Crystals that contain oxygen: band gap and effective electron mass

I calculated the band gap and effective electron mass of 12 crystals that contain oxygen with LDA (VWN), running FLEUR, and set out the values in the table below. The atomic positions and cell shapes are those obtained by an earlier relaxation with r2SCAN.

```
crystal,structure,band gap (eV),electron mass (mₑ)
NaTaO2,P6_3/mmc,1.383,3.35
Hf2TiO6,P-3m1,1.749,1.83
NaCoO2,R-3m,0.757,1.06
ZrO2,fluorite,3.243,0.77
LuSbO3,R-3,2.937,0.66
Hf2SnO6,P-3m1,2.590,0.60
Sr2Cl2O,Cmmm,3.243,0.52
Na2LaYO4,C2/m,3.811,0.45
CaMgSn2O6,R3,2.726,0.31
Zn2SiSnO6,R3,2.412,0.26
Ba3MgO4,Pm-3m,0.461,0.24
ZnIn2SnO6,R3,1.209,0.17
```

The band gap gives little indication of the effective electron mass here. The two do not appear to be related in any clear way. The effective electron mass ranges from 0.17 mₑ for ZnIn2SnO6 to 3.35 mₑ for NaTaO2. The 3 crystals that contain sodium have a mean effective electron mass of 1.62 mₑ, the others one of 0.60 mₑ.